For 13 crystals that contain lead, the elastic constant C33, maximum zone-centre phonon frequency without LO shift, formation energy and elastic constant C13 were calculated with PBEsol using VASP, and the results are collected below.

```
crystal    structure  C33 (GPa)  max. phonon at Γ, no LO shift (cm⁻¹)  formation energy (eV/atom)  C13 (GPa)
ZrSnPb2O6     P4/mmm      302.4                                   751                     -2.0022      95.39
PbO2          rutile      262.3                                   614                     -0.9242     116.34
SrPbO2        P4/mmm      189.1                                   244                     -1.9538      55.01
ZrPbSeO2      P4/mmm      155.8                                   411                     -1.8963      27.43
SnPb2SeS2     I4/mmm      146.1                                   168                     -0.5142      14.22
ZrPb2O6        P-3m1      142.5                                   509                     -1.7194     141.93
FePbO2        P4/mmm      133.3                                   292                     -0.9969      86.20
Ni3Pb2S2        R-3m      123.7                                   387                     -0.3789      54.17
SrPbF4          R-3m      111.2                                   304                     -3.1642      57.97
Nb2PbO6        P-31m       98.2                                   725                     -2.4693      58.12
ZnPbTe2         R-3m       82.4                                   119                     -0.2356      41.36
LaAgPb2       P4/nmm       79.6                                   133                     -0.3923      42.76
InCuPb2       P4/mmm       65.4                                   121                      0.2545      51.04
```

Across the table, a higher maximum zone-centre phonon frequency without LO shift and a higher elastic constant C13 generally occur together. Compared with SrPbO2, ZrPbSeO2 has a higher maximum zone-centre phonon frequency without LO shift (411 cm⁻¹ versus 244 cm⁻¹) and yet a lower elastic constant C13 (27.43 GPa versus 55.01 GPa). SnPb2SeS2 sits at the bottom of the elastic constant C13 range with 14.22 GPa, and ZrPb2O6 at the top with 141.93 GPa. These results do not establish that every crystal listed can be made. Some exist only as computed structures.